## Films with (001) faces: calculated mean nearest-neighbour distance, work function, density of states near the Fermi level and surface energy

For each of 8 films with (001) faces, the workflow calculated the mean nearest-neighbour distance, work function, density of states near the Fermi level and surface energy with LDA, using CP2K 2026.2. The results are collected in the following table.

| crystal | crystal structure | film | mean nearest-neighbour distance (Å) | work function (eV) | DOS within 0.2 eV of the Fermi level (states/eV per atom) | surface energy (J/m²) |
|---|---|---|---|---|---|---|
| GeSb(001) | rock salt | 11.4 Å | 2.72 | 4.84 | 0.458 | 0.45 |
| Ni3Sn2Bi2(001) | C2/m | 5.2 Å | 2.51 | 4.32 | 0.652 | 0.77 |
| LaC2(001) | I4/mmm | 19.6 Å | 1.71 | 4.37 | 0.287 | 1.05 |
| Al(001) | fcc | 10.1 Å | 2.80 | 4.42 | 0.460 | 1.14 |
| Ti2C(001) | Fd-3m | 8.6 Å | 2.05 | 3.96 | 0.608 | 2.35 |
| TiSi(001) | Pnma | 7.5 Å | 2.42 | 4.20 | 1.009 | 2.87 |
| NiB(001) | Cmcm | 7.4 Å | 1.90 | 5.37 | 0.324 | 3.09 |
| Ti2N(001) | rutile | 4.5 Å | 1.94 | 3.52 | 1.060 | 3.16 |

Looking at the density of states near the Fermi level column, Ti2N(001) stands at the top with 1.060 states/eV per atom, whereas LaC2(001), at 0.287 states/eV per atom, has the lowest density of states near the Fermi level of the table. As a broad tendency, the crystals with a higher density of states near the Fermi level are the ones with a smaller work function, though not in every case. One exception is GeSb(001) compared with LaC2(001). Although the density of states near the Fermi level of GeSb(001) is higher, at 0.458 states/eV per atom against 0.287 states/eV per atom, its work function of 4.84 eV is larger than the 4.37 eV of LaC2(001). The 3 crystals that contain titanium have a mean density of states near the Fermi level of 0.892 states/eV per atom, while the remaining crystals average 0.436 states/eV per atom.